The table lists the density and minimum direct gap of 10 crystals that contain sodium. All values were calculated with BLYP in SIESTA 5.4.2.

```
crystal,structure,density (g/cm³),minimum direct gap (eV)
NaLaZr2O6,I-42m,5.120,3.524
NaLiNb2O6,R3,4.253,3.068
KNaTe,Pnma,2.877,1.929
NaLaSn2O6,I-42m,5.817,0.965
NaNbO3,cubic perovskite,4.213,2.312
Na2SeO,P-6m2,2.844,0.181
NaLiTa2O6,R32,6.817,2.834
NaLaHf2O6,I-42m,7.304,3.749
NaTaO3,cubic perovskite,6.511,2.974
Na3P,P6_3/mmc,1.703,0.488
```

Of all entries, NaLaHf2O6 has the highest density (7.304 g/cm³). Na3P has the lowest (1.703 g/cm³). Where the minimum direct gap is larger, the density is usually higher too. NaLaZr2O6 and NaLiTa2O6 go against this tendency. The minimum direct gap of NaLaZr2O6 is larger (3.524 eV against 2.834 eV), yet its density is lower (5.120 g/cm³ against 6.817 g/cm³). The mean density is 6.080 g/cm³ over the 3 crystals that contain lanthanum and 4.174 g/cm³ over the remaining ones. These calculations do not show whether all of these crystals can be made. Some exist only on paper.